**Table of maximum atomic spin moment and maximum gap near the Fermi level for a set of calcium-doped crystals**

Calculations with HSE06 in VASP 6.6.1 have now been completed for 11 calcium-doped crystals, and the table presents the resulting maximum atomic spin moment and maximum gap near the Fermi level. The structures used here were relaxed beforehand with r2SCAN.

```
crystal,crystal structure,defect,max. spin moment of an atom (μB),max. gap near the Fermi level (eV)
YGa2InN4,I-4,"Ca-doped, cell of 32 atoms",0.177,1.521
LiLa2FeO6,R-3,"Ca-doped, cell of 40 atoms",2.742,2.257
GaN,wurtzite,"Ca-doped, cell of 36 atoms",0.165,2.646
InGaZnO4,R3m,"Ca-doped, cell of 28 atoms",0.089,2.911
SrTiO3,I4/mcm,"Ca-doped, cell of 40 atoms",0.235,3.180
LaY2Sc3O9,Cm,"Ca-doped, cell of 30 atoms",0.615,3.567
La2MgMnO6,R-3,"Ca-doped, cell of 40 atoms",2.916,3.627
LiNbO3,R3c,"Ca-doped, cell of 40 atoms",0.709,4.309
LaNbO4,C2/c,"Ca-doped, cell of 24 atoms",0.239,4.730
YTaO4,P2/c,"Ca-doped, cell of 24 atoms",0.125,5.201
ScAl3O6,R3,"Ca-doped, cell of 40 atoms",0.146,6.410
```

At the upper end of the range, Ca-doped ScAl3O6 reaches a maximum gap near the Fermi level of 6.410 eV. At the lower end stands Ca-doped YGa2InN4, with 1.521 eV. The data do not show any evident connection between the maximum atomic spin moment and the maximum gap near the Fermi level. The 3 crystals that contain gallium have a mean maximum gap near the Fermi level of 2.359 eV, compared with 4.160 eV for the others.